### Minimum direct gap, elastic constant C12 and Debye temperature for a set of crystals that contain germanium

For this exercise I calculated the minimum direct gap, elastic constant C12 and Debye temperature of 8 crystals that contain germanium with LDA, running GPAW 26.7.0, and collected the results in the table below.

| crystal | minimum direct gap (eV) | C12 (GPa) | elastic Debye temperature (K) |
|---|---|---|---|
| SiGe (wurtzite) | 0.414 | 49 | 457 |
| Si3Ge (R-3m) | 0.301 | 52 | 524 |
| HfNiGe (half-Heusler) | 1.178 | 109 | 391 |
| SrGeO3 (cubic perovskite) | 1.115 | 122 | 700 |
| CaGeO3 (cubic perovskite) | 2.046 | 126 | 784 |
| GeC (zinc blende) | 3.675 | 129 | 740 |
| HfPdGe (half-Heusler) | 1.480 | 133 | 305 |
| TiPdGe (half-Heusler) | 1.542 | 139 | 364 |

On the whole, minimum direct gap rises with elastic constant C12 in this table, though not in every case. There are exceptions, such as HfPdGe and CaGeO3: HfPdGe has the higher elastic constant C12 (133 GPa against 126 GPa), yet its minimum direct gap is smaller (1.480 eV against 2.046 eV). No crystal in the table has a minimum direct gap above that of GeC (3.675 eV) or below that of Si3Ge (0.301 eV).